The following table collects calculated net spin moment per atom, degree of spin polarisation near the Fermi level, density of states near the Fermi level and Fermi velocity for 9 crystals that contain iron. We obtain them with revPBE in GPAW 26.7.0. The crystal structures come from an earlier relaxation with PBE.

| crystal | net moment per atom (μB) | degree of spin polarisation (%) | DOS within 0.2 eV of the Fermi level (states/eV per atom) | mean Fermi velocity (×10⁵ m/s) |
|---|---|---|---|---|
| FeO (rock salt) | 2.001 | 99.0 | 0.675 | 3.1 |
| FeCoNi2 (F-43m) | 1.412 | 70.6 | 1.107 | 2.3 |
| Fe3Pt (Cu3Au type) | 2.128 | 63.0 | 1.128 | 3.1 |
| FeCo2Ni (P4mm) | 1.644 | 60.4 | 0.834 | 3.4 |
| ZnFe2Co (P4/mmm) | 1.663 | 59.0 | 0.544 | 3.5 |
| Fe2CoSi (P4/mmm) | 1.262 | 54.7 | 0.807 | 2.0 |
| AlFeNi2 (P4/mmm) | 0.849 | 51.6 | 0.800 | 3.2 |
| FeCoPt2 (F-43m) | 1.359 | 51.2 | 1.011 | 2.8 |
| FeRh2Sb (I4/mmm) | 0.849 | 46.0 | 0.670 | 3.4 |

When we move to crystals whose degree of spin polarisation near the Fermi level is higher, the net spin moment per atom mostly becomes larger too. The tendency does not hold for FeCoNi2 and ZnFe2Co. Although FeCoNi2 has a higher degree of spin polarisation near the Fermi level (70.6 % against 59.0 %), its net spin moment per atom is smaller than that of ZnFe2Co (1.412 μB against 1.663 μB).